**Computed in-plane Young's modulus and mean nearest-neighbour distance, sheets that contain antimony**

This table collects in-plane Young's modulus and mean nearest-neighbour distance for 7 sheets that contain antimony, all obtained from rev-vdW-DF2 calculations in CP2K 2026.2.

```
crystal     in-plane Young's modulus (N/m)  mean nearest-neighbour distance (Å)
VSbC2                                129.6                               2.0162
NbSbC2                               125.1                               2.1134
GeSb2S4                               83.9                               2.6846
GeSb2Te3Se                            75.1                               2.9596
TaSbC2                               135.9                               2.1039
GeSb2Se4                              83.7                               2.8119
GeSb2Te4                              82.1                               3.0144
```

The in-plane Young's modulus ranges from 75.1 N/m for GeSb2Te3Se to 135.9 N/m for TaSbC2. Sorting by mean nearest-neighbour distance shows a tendency: a larger mean nearest-neighbour distance is usually paired with a lower in-plane Young's modulus. Compare TaSbC2 and VSbC2. The mean nearest-neighbour distance is 2.1039 Å for TaSbC2 and 2.0162 Å for VSbC2, and the in-plane Young's modulus is 135.9 N/m for TaSbC2 and 129.6 N/m for VSbC2. The crystal with the larger mean nearest-neighbour distance thus has the higher in-plane Young's modulus, against the tendency. The 4 crystals that contain germanium have a mean in-plane Young's modulus of 81.2 N/m. The others average 130.2 N/m.